## Volume per atom, density, density of states near the Fermi level and Fermi velocity for crystals that contain tellurium, as calculated

The table below lists the volume per atom, density, density of states near the Fermi level and Fermi velocity of 8 crystals that contain tellurium, all calculated with vdW-DF-cx in SIESTA 5.4.2.

```
crystal            volume per atom (Å³)  density (g/cm³)  DOS within 0.2 eV of the Fermi level (states/eV per atom)  mean Fermi velocity (×10⁵ m/s)
LaTe (rock salt)                 33.194             6.67                                                        0.7                           6.960
HgZnTe2 (R-3m)                   25.638             8.44                                                        0.5                           6.036
PtTe (R-3m)                      23.017            11.64                                                        0.5                           7.455
GaInTe2 (R-3m)                   28.126             6.49                                                        0.4                           8.520
ZnCdTe2 (R-3m)                   25.600             7.02                                                        0.4                           5.321
ZnSnTe2 (P4mm)                   30.137             6.05                                                        0.4                           5.660
PtTeS (P3m1)                     20.736             9.47                                                        0.3                           4.812
CdSnTeSe (P4/mmm)                27.214             6.68                                                        0.2                           6.798
```

The volume per atom ranges from 20.736 Å³ for PtTeS up to 33.194 Å³ for LaTe. On the whole, the volume per atom is smaller where the density is higher, although this is a tendency and not a strict rule. LaTe and GaInTe2 go against the tendency. Although the density of LaTe is higher (6.67 g/cm³ versus 6.49 g/cm³), its volume per atom is larger than that of GaInTe2 (33.194 Å³ versus 28.126 Å³). Dividing the mean atomic mass (in u) by the volume per atom (in Å³) and multiplying by 1.6605 gives the density in g/cm³.